### Density of states near the Fermi level and maximum atomic spin moment for a set of crystals that contain copper

We calculated the density of states near the Fermi level and maximum atomic spin moment for 6 crystals that contain copper and collected the results in the table below. The method was vdW-DF-cx, and the program was SIESTA 5.4.2. Unlike the other columns, the mean atomic mass needed no calculation. We worked it out from the formula.

```
crystal,structure,DOS within 0.2 eV of the Fermi level (states/eV per atom),mean atomic mass (u),max. spin moment of an atom (μB)
FeCoCuPd,Pmmm,0.8,71,2.889
RbMnCuN2,P-4m2,0.5,46,2.873
CoCu2,I4/mmm,0.8,62,1.527
RbVCuN2,P-4m2,0.4,46,0.955
TlCuF4,R-3m,0.7,57,0.368
CuGeO2,Cm,0.7,42,0.001
```

The maximum atomic spin moment was largest for FeCoCuPd at 2.889 μB and smallest for CuGeO2 at 0.001 μB. Next we compared the maximum atomic spin moment with the mean atomic mass. Crystals with a larger maximum atomic spin moment mostly had a higher mean atomic mass as well, though not in every case. Not all crystals followed this. Compared with TlCuF4, RbMnCuN2 had a larger maximum atomic spin moment, 2.873 μB against 0.368 μB, and still a lower mean atomic mass, 46 u against 57 u.